## Computed mean nearest-neighbour distance and density for crystals that contain technetium

The table holds 6 crystals that contain technetium. It lists their mean nearest-neighbour distance and density. Quantum ESPRESSO 7.5 was used to compute these with PBE. The mean atomic mass does not come from the calculations. The formula fixes it.

```
crystal            mean atomic mass (u)  mean nearest-neighbour distance (Å)  density (g/cm³)
TcN (zinc blende)                 55.50                                1.979            7.787
TcN (Pm-3m)                       55.50                                2.017            8.492
Tc2N (P6_3/mmc)                   69.34                                2.141           10.315
TcN (rock salt)                   55.50                                2.151            9.341
TcN (NiAs type)                   55.50                                2.154            9.601
NiTc (P4/mmm)                     77.85                                2.567           10.321
```

The density ranges from 7.787 g/cm³ to 10.321 g/cm³. The low end is TcN (zinc blende). The high end is NiTc. Crystals with a higher density mostly have a higher mean atomic mass as well. This is a tendency, not a strict rule. The density follows from two numbers. One is the mean atomic mass in u. The other is the volume per atom in Å³. Their ratio times 1.6605 is the density in g/cm³.

Measured volumes are usually slightly smaller than those from PBE. Measured densities are correspondingly slightly higher.